In this example we look at 15 films that contain iridium. For each of them the table gives the density of states near the Fermi level and surface energy, all calculated with r2SCAN using GPAW 26.7.0.

```
crystal	crystal structure	film	DOS within 0.2 eV of the Fermi level (states/eV per atom)	surface energy (J/m²)
IrRu(11-20)	R-3m	6.7 Å	1.226	3.10
CuIr(11-20)	R-3m	8.0 Å	1.135	2.46
Zr2Ir(101)	I4/mcm	8.5 Å	0.975	1.85
IrMo(001)	Pmma	19.2 Å	0.777	2.60
TiIrSi2(001)	P2_1/m	6.0 Å	0.769	1.95
Ti2NiIrSi2(100)	Pmn2_1	7.4 Å	0.721	2.62
Ta2NbIr(110)	Heusler	9.0 Å	0.709	2.68
MgIr2Si(110)	Heusler	4.2 Å	0.670	1.50
Ir3W(0001)	P6_3/mmc	6.6 Å	0.612	2.73
PdIrGe(100)	P4/nmm	9.6 Å	0.596	1.53
Al2CuIr(110)	Cmme	4.3 Å	0.546	1.74
IrRuO4(010)	Cmmm	12.6 Å	0.539	1.54
IrGe(010)	Pnma	7.1 Å	0.474	1.74
BaIr2B2(101)	I4/mmm	11.1 Å	0.439	1.49
IrSi2(111)	fluorite	16.4 Å	0.389	1.13
```

The density of states near the Fermi level and the surface energy generally go up together here: where the density of states near the Fermi level is higher, the surface energy is usually higher too. We should not expect the rule to hold for every pair. For Zr2Ir(101) and Ir3W(0001), the density of states near the Fermi level values are 0.975 states/eV per atom and 0.612 states/eV per atom, so Zr2Ir(101) has the higher one, but the surface energy values are 1.85 J/m² and 2.73 J/m², and the surface energy of Zr2Ir(101) is lower.